We computed the densities of states near the Fermi level of 14 crystals that contain carbon at the PBEsol level in SIESTA, and the table gathers the values. Before the calculations reported here, each structure was relaxed with LDA. The mean atomic mass needs no calculation beyond the formula of each crystal.

```
crystal      structure  mean atomic mass (u)  DOS within 0.2 eV of the Fermi level (states/eV per atom)
Hf2Sn2Pb3C3        R3m                125.20                                                       0.48
Ge2Sn2Pb3C3        R3m                104.03                                                       0.23
V2W3C2N3            Pm                 71.94                                                       0.19
Hf2Si3Sn2C3        R3m                 71.47                                                       0.32
WMo2C3           P-6m2                 68.63                                                       0.19
Ge3C            P6_3mc                 57.48                                                       0.17
Nb2Si3Sn2C3        R3m                 54.35                                                       0.57
LuNi2B2C        I4/mmm                 54.33                                                       0.48
MnRh3B2C2        P-6m2                 51.16                                                       0.28
SiGe2C             R3m                 46.34                                                       0.13
Ti2Si3Sn2C3        R3m                 45.34                                                       0.47
NbSiC2          P6_3mc                 36.25                                                       0.42
Ti5Al2C3          R-3m                 32.93                                                       0.30
Si3C             P-3m1                 24.07                                                       0.27
```

The density of states near the Fermi level is highest for Nb2Si3Sn2C3 (0.57 states/eV per atom) and lowest for SiGe2C (0.13 states/eV per atom). The density of states near the Fermi level and the mean atomic mass vary largely independently of each other across the table.